These are calculated values, not measured ones: minimum direct gap and ionisation energy for 7 single layers, computed with r2SCAN+D4 using VASP 6.6.1.

```
crystal  minimum direct gap (eV)  ionisation energy (eV)
CdCl2                      4.674                   8.361
Sb2S3                      1.168                   5.952
As                         2.442                   5.680
Sb2Se3                     1.042                   5.578
Sb2Te3                     1.070                   5.088
Cs2O                       1.353                   1.686
Rb2O                       0.814                   1.388
```

Rb2O sits at the low end with a minimum direct gap of 0.814 eV, and CdCl2 at the high end with 4.674 eV. There is a tendency for the ionisation energy to be higher where the minimum direct gap is larger. Compare Cs2O with Sb2Se3: at 1.353 eV against 1.042 eV, the minimum direct gap of Cs2O is larger, while its ionisation energy of 1.686 eV is lower than the 5.578 eV of Sb2Se3.